The values of shear modulus, Debye temperature and Poisson's ratio in the table come from PET-OMAD-S calculations in UPET 0.3.1 on 8 crystals of four elements.

```
crystal       structure  shear modulus (GPa)  elastic Debye temperature (K)  Poisson's ratio
ScAlGaN3           I4mm                  149                         823.94             0.22
Si3GeSnC3            C2                   97                         623.53             0.23
Ba2GaSbO6        P4/mmm                   90                         499.19             0.23
TiTaSiC3         C222_1                   68                         465.98             0.34
HfTiMoN3           P3m1                   76                         427.86             0.36
Al2Ga2Sb3As          Pm                   29                         271.26             0.26
MgSiSbAs     I2_12_12_1                   21                         259.76             0.32
Cd3TeSeS           P3m1                   14                         175.96             0.37
```

The shear modulus ranges from 14 GPa for Cd3TeSeS to 149 GPa for ScAlGaN3. A higher shear modulus tends to go with a higher Debye temperature in this set. HfTiMoN3 and TiTaSiC3 run against this tendency: HfTiMoN3 has the higher shear modulus of the two (76 GPa against 68 GPa), yet its Debye temperature, 427.86 K, is lower than that of TiTaSiC3, 465.98 K.